**Band gaps of crystals that contain phosphorus**

For 8 crystals that contain phosphorus, we calculated the band gaps with RPBE in ABINIT 10.8.3, and the results are collected in the table below. All calculations were performed on structures relaxed beforehand with PBEsol. Unlike the other columns, the mean atomic mass is obtained from the formula rather than from the calculations.

```
crystal       structure  band gap (eV)  mean atomic mass (u)
MoP            P6_3/mmc           0.00                 63.46
Na3As2PBr2         Fmm2           0.69                 51.20
Al4As3P              Pm           1.73                 45.46
Al3InP4           P-43m           1.83                 39.96
YbGeP2             P3m1           0.00                 76.91
BPS2O2               C2           2.81                 22.98
BPO4                I-4           7.71                 17.63
InP         zinc blende           0.78                 72.90
```

A larger band gap mostly goes together with a lower mean atomic mass. Exceptions do occur. InP has a larger band gap than MoP (0.78 eV against 0.00 eV), yet its mean atomic mass is higher (72.90 u against 63.46 u).